The table below lists minimum direct gap and electron affinity for 11 films with (100) faces that contain arsenic, all calculated with PBE in CP2K. The geometries come from an earlier relaxation with PBEsol.

| crystal | crystal structure | film | minimum direct gap (eV) | electron affinity (eV) |
|---|---|---|---|---|
| GaIn2As3(100) | Imm2 | 4.2 Å | 1.634 | 3.578 |
| Ga5SbAs4(100) | Imm2 | 4.1 Å | 1.483 | 3.577 |
| Ca4SbAsO(100) | I4mm | 4.6 Å | 1.161 | 1.547 |
| BaZnAsF(100) | P4/nmm | 4.2 Å | 1.028 | 2.955 |
| AlGa2In2As5(100) | Imm2 | 8.2 Å | 1.020 | 3.822 |
| Ga3In2As5(100) | C2 | 9.2 Å | 0.836 | 3.920 |
| Ga3Sb2As(100) | I-4m2 | 4.2 Å | 0.775 | 4.023 |
| Ga3SbAs2(100) | I-4m2 | 10.3 Å | 0.583 | 4.053 |
| Al2Ga3Sb4As(100) | Imm2 | 8.6 Å | 0.536 | 4.143 |
| AlGa4As5(100) | Imm2 | 6.0 Å | 0.500 | 4.795 |
| Zr4As4C(100) | I4/mmm | 9.3 Å | 0.256 | 4.218 |

For most of these crystals, a larger electron affinity goes along with a smaller minimum direct gap. The tendency does not hold for GaIn2As3(100) and Ca4SbAsO(100). The electron affinity is 3.578 eV for GaIn2As3(100) and 1.547 eV for Ca4SbAsO(100), while the minimum direct gap is 1.634 eV and 1.161 eV respectively, so the minimum direct gap of GaIn2As3(100) is larger.